A table of minimum direct gaps for crystals that contain caesium

Below are the minimum direct gaps of 6 crystals that contain caesium. They come from PBEsol+D3 calculations in GPAW 26.7.0. Structural relaxation was done separately, with PBEsol. The mean atomic mass comes from the chemical formula, not from the calculations.

\begin{tabular}{lrr}
\hline
crystal & minimum direct gap (eV) & mean atomic mass (u) \\
\hline
CsCuH2O2 (C2) & 2.49 & 38 \\
Cs2InAgF6 (Fm-3m) & 1.86 & 60 \\
Cs2Pb2Br3Cl3 (P4mm) & 1.68 & 103 \\
Cs2PbO3 (Cmc2\_1) & 1.62 & 87 \\
Cs2Pb2Br3Cl3 (P-4m2) & 1.55 & 103 \\
Cs2Pb2Br3Cl3 (Pmmm) & 1.44 & 103 \\
\hline
\end{tabular}

Crystals with a higher mean atomic mass tend to have a smaller minimum direct gap. An exception is Cs2Pb2Br3Cl3 (P4mm). Its mean atomic mass of 103 u is higher than the 87 u of Cs2PbO3. Its minimum direct gap of 1.68 eV is larger than the 1.62 eV of Cs2PbO3. For the 3 crystals that contain chlorine, the minimum direct gap averages 1.56 eV. The remaining crystals average 1.99 eV. For minimum direct gap, CsCuH2O2 stands at the top with 2.49 eV. Cs2Pb2Br3Cl3 (Pmmm) stands at the bottom with 1.44 eV.